### The density of states near the Fermi level, surface energy and work function of some films that contain ruthenium

The table gives calculated values for 6 films that contain ruthenium. It shows the density of states near the Fermi level, surface energy and work function. We used LDA in SIESTA for all of them.

```
crystal	crystal structure	film	DOS within 0.2 eV of the Fermi level (states/eV per atom)	surface energy (J/m²)	work function (eV)
Li2RuSb2(010)	Cmcm	21.0 Å	0.4	0.247	3.89
TiRu(110)	CsCl type	10.7 Å	0.7	3.098	4.40
Al4CuRu(100)	I422	6.0 Å	0.7	2.057	4.23
IrRuO4(100)	P-42_1m	8.9 Å	0.8	2.579	5.85
Ir5Ru(010)	C2/m	12.1 Å	1.1	4.089	4.64
RhRu2(10-10)	CdI2 type	11.7 Å	1.2	3.571	4.74
```

There is a trend in the table. Crystals with a larger work function tend to have a higher density of states near the Fermi level. IrRuO4(100) does not fit the trend when compared with Ir5Ru(010). It has the larger work function of the two (5.85 eV and 4.64 eV). However, its density of states near the Fermi level is lower (0.8 states/eV per atom and 1.1 states/eV per atom). IrRuO4(100) has the largest work function in the table, at 5.85 eV. Li2RuSb2(010) has the smallest work function, at 3.89 eV.